# Young's modulus and mean nearest-neighbour distance of crystals that contain aluminium

Here we compare 9 crystals that contain aluminium by their Young's modulus and mean nearest-neighbour distance. Every value comes from a PBEsol calculation in VASP 6.6.1. Calculations like these say nothing about whether each crystal can be made, and some of the crystals are purely theoretical.

| crystal | Young's modulus (GPa) | mean nearest-neighbour distance (Å) |
|---|---|---|
| AlAuTe2 (I-42d) | 53 | 2.660 |
| Al2GaAg3S6 (P31m) | 87 | 2.400 |
| Al5As4P (I-4) | 103 | 2.417 |
| HfAlNi2 (Heusler) | 144 | 2.605 |
| Al2CS (P-4m2) | 168 | 2.067 |
| AlB2As3 (I-4m2) | 183 | 2.163 |
| Y2AlN3 (Immm) | 257 | 2.226 |
| Lu2ScAlO6 (P4/mmm) | 277 | 2.011 |
| LaAl2BiO6 (Fm-3m) | 326 | 2.037 |

The Young's modulus ranges from 53 GPa for AlAuTe2 up to 326 GPa for LaAl2BiO6. Crystals with a higher Young's modulus mostly have a smaller mean nearest-neighbour distance. Compare HfAlNi2 with Al2GaAg3S6. The Young's modulus is higher for HfAlNi2, 144 GPa against 87 GPa, and still the mean nearest-neighbour distance of HfAlNi2 is larger: 2.605 Å against 2.400 Å. Compare Y2AlN3 with Al2CS and the rule fails again. The Young's modulus is higher for Y2AlN3, 257 GPa rather than 168 GPa. The mean nearest-neighbour distance, however, is larger for Y2AlN3: 2.226 Å, where Al2CS has 2.067 Å.